A comparison of Poisson's ratio and density in crystals that contain vanadium

Calculations with MACE-MPA-0 in MACE provided the Poisson's ratio and density of 11 crystals that contain vanadium, which are presented in the following table.

```
crystal      structure  Poisson's ratio  density (g/cm³)
Ta2VN3             P-6             0.37             12.0
Zr2V3Mn           R-3m             0.36              6.7
V2O3              R-3c             0.35              4.7
TiVO4             Pmmm             0.32              4.3
HfVSiC             R3m             0.31              8.2
TiV2W3N6          Imm2             0.31             11.5
HfTa2NbV2C4         Pc             0.31             10.6
Hf2VCo          P4/mmm             0.30             11.5
Ta5V5N12          P321             0.27              9.8
Ta2NbVC4        P4/mmm             0.25             10.7
TaVBe2C2         P-6m2             0.21              8.9
```

Ta2VN3 shows the highest Poisson's ratio in the set, 0.37, while the lowest Poisson's ratio, 0.21, is found for TaVBe2C2. The data do not indicate a systematic dependence of the Poisson's ratio on the density. The 4 crystals that contain carbon have a mean Poisson's ratio of 0.27, compared with 0.33 for the remaining ones.